## Table of defect formation energy and maximum shift of a host atom: point defects in crystals that contain selenium

I used VASP 6.6.1 with PBE+D3(BJ) to calculate the defect formation energy and maximum shift of a host atom of the 11 point defects in crystals that contain selenium in this table.

| crystal | crystal structure | defect | defect formation energy (eV) | max. shift of a host atom (Å) |
|---|---|---|---|---|
| GeSnSe3S | P3m1 | Se-on-Sn antisite, cell of 24 atoms | 1.34 | 0.044 |
| W3MoSe4S4 | Pmm2 | Se vacancy (next to 1 Mo and 2 W), cell of 23 atoms | 2.87 | 0.087 |
| TaWSe4 | P-6m2 | W vacancy, cell of 23 atoms | 4.52 | 0.067 |
| TiSe2 | CdI2 type | Cu interstitial, cell of 28 atoms | 0.07 | 0.068 |
| SeS | P2 | O interstitial, cell of 25 atoms | -0.65 | 0.446 |
| TaWSe2S2 | P3m1 | S vacancy (next to 3 W), cell of 23 atoms | 3.93 | 0.044 |
| Al2SeS | R3m | Al vacancy (site 1 of 4), cell of 31 atoms | 2.52 | 1.245 |
| NbMoSe2S2 | P3m1 | Se-on-Mo antisite, cell of 24 atoms | 5.01 | 0.215 |
| TaMoSe3S | P3m1 | H interstitial, cell of 25 atoms | -0.75 | 0.038 |
| Sn4Se3S5 | Pm | Se-on-Sn antisite (site 3 of 4), cell of 24 atoms | 1.83 | 0.061 |
| Mo2TeSe3 | Pmn2_1 | Te-on-Se antisite (site 2 of 3), cell of 24 atoms | 0.68 | 0.075 |

The defect formation energy ranges from -0.75 eV for the H interstitial in TaMoSe3S to 5.01 eV for the Se-on-Mo antisite in NbMoSe2S2. I see no clear relation between defect formation energy and maximum shift of a host atom in this table. Among the entries, 3 crystals contain tungsten. Their mean defect formation energy is 3.77 eV, while the others average 1.26 eV.

Neutral defects only. The pure elements are the reservoir for the atoms exchanged.